**Maximum gap near the Fermi level and substitution energy across a set of arsenic-doped crystals that contain selenium**

The table below lists the maximum gap near the Fermi level and substitution energy of 6 arsenic-doped crystals that contain selenium, all calculated with PBE+D3(BJ) in VASP 6.6.1.

| crystal | crystal structure | defect | max. gap near the Fermi level (eV) | substitution energy (eV) |
|---|---|---|---|---|
| W3MoSe4S4 | Cm | As-doped, cell of 24 atoms | 0.6 | 1.5 |
| Mo2TeSe3 | P3m1 | As-doped, −1.5% biaxial strain in the (0001) plane, cell of 54 atoms | 0.4 | 1.3 |
| Li3LaSeC | P3m1 | As-doped, cell of 24 atoms | 1.4 | 1.9 |
| Bi2Sb2Se3S3 | R3m | As-doped, cell of 30 atoms | 0.4 | 1.3 |
| Mo2SeS3 | P3m1 | As-doped, cell of 24 atoms | 0.5 | 1.8 |
| W4SeS7 | P3m1 | As-doped, cell of 48 atoms | 0.7 | 1.6 |

Split the table into the 3 crystals that contain molybdenum and the rest. The mean maximum gap near the Fermi level is 0.5 eV in the first group and 0.8 eV in the second. Compare the maximum gap near the Fermi level with the substitution energy: where one is larger, the other is usually higher too. A counterexample is found in As-doped W3MoSe4S4 and As-doped Mo2SeS3: 0.6 eV against 0.5 eV in maximum gap near the Fermi level, so As-doped W3MoSe4S4 has the larger maximum gap near the Fermi level, but 1.5 eV against 1.8 eV in substitution energy, so its substitution energy is lower.